We report the mean nearest-neighbour distance, ionisation energy and surface energy of 12 films with (010) faces. All values were computed with r2SCAN in the unnamed code.

| crystal | crystal structure | film | mean nearest-neighbour distance (Å) | ionisation energy (eV) | surface energy (J/m²) |
|---|---|---|---|---|---|
| Mg2Zn4Te3S3(010) | Cm | 18.5 Å | 2.414 | 5.543 | 0.16 |
| Cs6InAs3(010) | P2_1/m | 12.9 Å | 3.206 | 1.774 | 0.21 |
| Cu2GeS3(010) | Imm2 | 11.0 Å | 2.206 | 4.772 | 0.38 |
| Mg2Cd3Te3Se2(010) | Cm | 6.7 Å | 2.636 | 5.775 | 0.38 |
| SrSnS3(010) | Pnma | 7.7 Å | 2.509 | 5.841 | 0.54 |
| GaIn3P4(010) | Cm | 8.2 Å | 2.438 | 5.489 | 0.71 |
| Li2PdO2(010) | Immm | 5.7 Å | 1.923 | 4.300 | 0.75 |
| LaInCu2O4(010) | C2/m | 5.5 Å | 1.901 | 3.958 | 0.81 |
| TaAlO4(010) | Pbcn | 5.6 Å | 1.796 | 7.842 | 0.99 |
| Ag2O3(010) | Fdd2 | 6.5 Å | 1.966 | 6.813 | 1.22 |
| ScTaO4(010) | C2/c | 5.4 Å | 1.898 | 6.663 | 1.26 |
| CaO2(010) | C2/c | 8.9 Å | 1.762 | 3.639 | 1.50 |

Among these crystals, the mean nearest-neighbour distance is largest for Cs6InAs3(010) (3.206 Å). It is smallest for CaO2(010) (1.762 Å). We observe an inverse trend between the surface energy and the mean nearest-neighbour distance. Exceptions may occur. The trend does not hold for Mg2Cd3Te3Se2(010) and Mg2Zn4Te3S3(010). Mg2Cd3Te3Se2(010) has a surface energy of 0.38 J/m², which is higher than the 0.16 J/m² of Mg2Zn4Te3S3(010). Its mean nearest-neighbour distance of 2.636 Å is still larger than the 2.414 Å of Mg2Zn4Te3S3(010).